The following table gives formation energy and elastic constant C13 for each of 10 crystals that contain scandium, as calculated at the PET-MAD-S 1.6+D3(BJ) level in UPET 0.3.1.

```
crystal    structure  formation energy (eV/atom)  C13 (GPa)
ScAl2InN4        R3m                     −1.2419       90.1
ScAlGaN3        I4mm                     −1.3093      154.6
YScInN3         I4mm                     −1.4269      116.9
Sc2InN3        P-3m1                     −1.5386       94.1
Sc2GaN3        P-3m1                     −1.6234      105.5
YSc2InN4        R-3m                     −1.6448       85.9
MgScS2I        I-4m2                     −1.6650       45.7
YSc2Al2N5       R-3m                     −1.8288       81.6
YSc4N5        I4/mmm                     −2.2137       76.3
YSc4N5          I4/m                     −2.2190       78.6
```

The highest formation energy in the table belongs to ScAl2InN4, at −1.2419 eV/atom, and the lowest to YSc4N5 (I4/m), at −2.2190 eV/atom. The elastic constant C13 and the formation energy tend to rise together: a higher elastic constant C13 usually comes with a higher formation energy. An exception is found in YScInN3 and ScAl2InN4. The elastic constant C13 is 116.9 GPa for YScInN3 and 90.1 GPa for ScAl2InN4, so YScInN3 has the higher elastic constant C13, while its formation energy, −1.4269 eV/atom, is lower than that of ScAl2InN4, −1.2419 eV/atom. A further exception appears for YSc4N5 (I4/m) and MgScS2I. Here YSc4N5 (I4/m) has a higher elastic constant C13, 78.6 GPa compared with 45.7 GPa, but a formation energy that is lower, −2.2190 eV/atom compared with −1.6650 eV/atom.